The calculations used LDA as implemented in VASP 6.6.1. They were carried out for 8 crystals that contain titanium. The table gives the resulting mean nearest-neighbour distance, elastic constant C13 and elastic constant C12. The mean atomic mass depends only on the formula. It is not an output of the calculations.

\begin{tabular}{lrrrrr}
\hline
crystal & structure & mean nearest-neighbour distance (Å) & C13 (GPa) & C12 (GPa) & mean atomic mass (u) \\
\hline
TiSnS4 & I-4 & 2.2744 & 21.6 & 11.6 & 49 \\
Ca2ZrTiS2O4 & I4mm & 2.0996 & 82.4 & 58.0 & 35 \\
TiO2 & P6\_222 & 1.7981 & 73.8 & 64.4 & 27 \\
TiB2 & P6/mmm & 1.9363 & 122.5 & 79.4 & 23 \\
Sr2TiMnO6 & P4/mmm & 2.0391 & 113.8 & 117.4 & 37 \\
TiSnPb2O6 & P4/mmm & 2.1141 & 120.8 & 134.4 & 68 \\
TiSiC2 & P3m1 & 1.9031 & 142.9 & 139.1 & 25 \\
Ca2TiSnO6 & P4/mmm & 2.0876 & 99.3 & 153.2 & 34 \\
\hline
\end{tabular}

Where the elastic constant C13 is higher, the elastic constant C12 is mostly higher too. Compare TiB2 with Ca2TiSnO6. TiB2 has the higher elastic constant C13 of the two, 122.5 GPa against 99.3 GPa. Its elastic constant C12 is still lower, 79.4 GPa against 153.2 GPa. This pair is an exception. The highest elastic constant C13 in the table belongs to TiSiC2, with 142.9 GPa. The lowest belongs to TiSnS4, with 21.6 GPa.